## Calculated maximum gap near the Fermi level and defect formation energy across tellurium vacancies

For 11 tellurium vacancies, we calculate the maximum gap near the Fermi level and defect formation energy with PBE, running the calculations in SIESTA 5.4.2, and collect the results in the table below.

| crystal | crystal structure | defect | max. gap near the Fermi level (eV) | defect formation energy (eV) |
|---|---|---|---|---|
| Sb4AsTe4Br | – | Te vacancy (site 1 of 4), sheet, cell of 19 atoms | 0.35 | 1.167 |
| Bi2Sb2Te3Se3 | – | Te vacancy (next to 3 Bi), sheet, cell of 19 atoms | 0.38 | 1.145 |
| ScBi2SbTe4Se2 | – | Te vacancy (next to 1 Sb and 2 Sc), sheet, cell of 19 atoms | 0.39 | 2.171 |
| GeSb2Te3Se | – | Te vacancy (next to 3 Ge and 3 Sb), sheet, cell of 27 atoms | 0.39 | 1.488 |
| MoTeS | – | Te vacancy, sheet, cell of 35 atoms | 0.45 | 1.593 |
| BiSbTe3 | – | Te vacancy (next to 3 Bi and 3 Sb), sheet, cell of 34 atoms | 0.59 | 1.760 |
| Y2MgTe4 | P-6m2 | Te vacancy (4-fold site), cell of 27 atoms | 0.81 | 3.613 |
| Zn4TeSe2S | P3m1 | Te vacancy, cell of 31 atoms | 1.03 | 3.010 |
| MgZnTe2 | P3m1 | Te vacancy (next to 4 Zn), cell of 31 atoms | 1.10 | 3.091 |
| BaAl4PbTe8 | P422 | Te vacancy, cell of 27 atoms | 1.32 | 2.350 |
| MgCd4Te4S | Cm | Te vacancy (site 2 of 4), cell of 29 atoms | 1.35 | 2.779 |

Where the maximum gap near the Fermi level is larger, the defect formation energy tends to be higher too. Compare the Te vacancy in BaAl4PbTe8 with the Te vacancy in Y2MgTe4. The maximum gap near the Fermi level is larger for the Te vacancy in BaAl4PbTe8, 1.32 eV against 0.81 eV, and still the defect formation energy of the Te vacancy in BaAl4PbTe8 is lower: 2.350 eV against 3.613 eV. Between the Te vacancy in Sb4AsTe4Br, at 0.35 eV, and the Te vacancy in MgCd4Te4S, at 1.35 eV, lie the maximum gaps near the Fermi level of all the other crystals.